### Computed band gaps for crystals of space group P6_3/mmc

For 6 crystals of space group P6_3/mmc, I ran optB88-vdW calculations in Quantum ESPRESSO and collected the band gaps in the table below. The crystal structures were relaxed with PBE+D3(BJ) beforehand, and these calculations use those geometries. The mean atomic mass is given by the composition, so it does not come out of the calculations.

```
crystal  band gap (eV)  mean atomic mass (u)
WSe2              0.86                113.93
MoS2              0.75                 53.36
MoSe2             0.72                 84.63
TaSe2             0.00                112.96
NbSe2             0.00                 83.62
TaS2              0.00                 81.69
```

There is no clear trend between the band gap and the mean atomic mass here.